For 11 crystals that contain indium, the formation energy and mean nearest-neighbour distance shown below come from calculations with MACE-MPA-0+D3(BJ), run in MACE. Of all the numbers in the table, only the mean atomic mass is fixed by the formula instead of calculated.

| crystal | structure | formation energy (eV/atom) | mean atomic mass (u) | mean nearest-neighbour distance (Å) |
|---|---|---|---|---|
| InSb3Te5Se | Cm | -0.136 | 119.7 | 2.84 |
| InSb | wurtzite | -0.044 | 118.3 | 2.82 |
| GaIn3Se4 | Cm | -0.515 | 91.3 | 2.59 |
| GaIn3As4 | P-43m | -0.203 | 89.2 | 2.55 |
| In4I3Cl | P3m1 | -0.657 | 109.4 | 3.07 |
| In2SeS | Cm | -0.556 | 85.2 | 2.57 |
| InCdSbS | R3m | -0.316 | 95.3 | 2.62 |
| Sr2NbInO6 | Fm-3m | -2.765 | 47.9 | 2.19 |
| In2S3 | P6_1 | -0.640 | 65.2 | 2.47 |
| AlInO3 | R-3c | -2.452 | 38.0 | 1.95 |
| GaIn3N4 | Pm | -0.165 | 58.8 | 2.06 |

Where the mean nearest-neighbour distance is larger, the mean atomic mass is mostly higher too. Not every pair fits. With a mean nearest-neighbour distance of 3.07 Å, In4I3Cl is ahead of InSb3Te5Se at 2.84 Å, but its mean atomic mass of 109.4 u is lower than the 119.7 u of InSb3Te5Se.